**Crystals of three elements: effective electron mass, minimum direct gap and effective hole mass**

Calculations with PBE in GPAW give the effective electron mass, minimum direct gap and effective hole mass of 16 crystals of three elements, collected in the table below. Structural relaxation was done beforehand, with PBEsol. No calculation was needed for the mean atomic mass, which the formula determines.

| crystal | electron mass (mₑ) | minimum direct gap (eV) | mean atomic mass (u) | hole mass (mₑ) |
|---|---|---|---|---|
| Zn4Te3Se (P3m1) | 0.109 | 0.711 | 90.41 | 0.230 |
| SnSiO4 (P321) | 0.565 | 2.333 | 35.13 | 1.461 |
| ScInN2 (I-42d) | 0.462 | 2.366 | 46.95 | 1.657 |
| LiAgCl2 (R-3m) | 0.386 | 3.042 | 46.43 | 0.986 |
| TiSi4C5 (P3m1) | 1.127 | 1.567 | 22.03 | 0.747 |
| MgGeP2 (I-42d) | 0.362 | 1.426 | 39.72 | 0.279 |
| Ag2SeBr6 (Fm-3m) | 0.249 | 0.939 | 86.02 | 0.920 |
| NaAgCl2 (P4/mmm) | 0.306 | 3.414 | 50.44 | 0.666 |
| LuYO3 (P-3m1) | 0.837 | 4.316 | 62.37 | 1.197 |
| WTeO6 (P2_1) | 0.556 | 1.608 | 50.93 | 1.397 |
| Hf3SnO8 (Amm2) | 0.539 | 3.165 | 65.18 | 1.491 |
| TiTe2O6 (P2_1/c) | 1.276 | 3.031 | 44.34 | 2.206 |
| Mg4Te3Se (P3m1) | 0.210 | 2.057 | 69.87 | 0.520 |
| Bi3Se4Br (C2/m) | 0.408 | 1.029 | 127.84 | 0.890 |
| Pb2OF5 (C2/m) | 0.462 | 1.528 | 65.67 | 1.372 |
| GaIn5P6 (P3m1) | 0.070 | 0.553 | 69.14 | 0.147 |

TiTe2O6 tops the list for effective hole mass with 2.206 mₑ, while GaIn5P6 comes last with 0.147 mₑ. By and large, the larger the effective hole mass, the larger the effective electron mass. Not every pair fits. With an effective hole mass of 1.657 mₑ, ScInN2 is ahead of TiSi4C5 at 0.747 mₑ, but its effective electron mass of 0.462 mₑ is smaller than the 1.127 mₑ of TiSi4C5. Split the table in two. The 6 crystals that contain oxygen average 1.521 mₑ in effective hole mass, the remainder 0.704 mₑ.